Crystals that contain oxygen and their elastic constant C33 and transverse speed of sound

The table lists the elastic constant C33 and transverse speed of sound of 14 crystals that contain oxygen. All values were calculated with MACE-MPA-0 in MACE 0.3.16.

| crystal | C33 (GPa) | transverse speed of sound (km/s) |
|---|---|---|
| ZnSiO3 (R3c) | 357.22 | 4.84 |
| LiAg7O4 (R-3m) | 57.98 | 0.85 |
| MgCdO2 (P3m1) | 175.90 | 2.50 |
| GaSbO4 (P3_121) | 63.14 | 1.67 |
| Mg2GeO4 (P-3m1) | 308.12 | 3.85 |
| Ba2SrHf3O9 (P4/mmm) | 310.01 | 3.51 |
| Ba2SrZr3O9 (P4/mmm) | 293.12 | 3.88 |
| Sc2O3 (P-3m1) | 197.14 | 3.25 |
| Sr2ZrOsO6 (P4/mmm) | 316.38 | 3.16 |
| LiHgAs3O6 (R3) | 52.22 | 1.44 |
| Zn2Ga3InO8 (R-3m) | 285.67 | 3.38 |
| HfTiPb2O6 (P4/mmm) | 300.10 | 3.08 |
| Ba2RuPbO6 (P4/mmm) | 168.28 | 2.78 |
| Ti3AlO6 (R3) | 255.73 | 3.67 |

The transverse speed of sound ranges from 0.85 km/s for LiAg7O4 to 4.84 km/s for ZnSiO3. The elastic constant C33 and the transverse speed of sound tend to rise together. A higher elastic constant C33 mostly goes with a higher transverse speed of sound. One exception is Sr2ZrOsO6. It has a higher elastic constant C33 than Ba2SrZr3O9 (316.38 GPa against 293.12 GPa), but a lower transverse speed of sound (3.16 km/s against 3.88 km/s).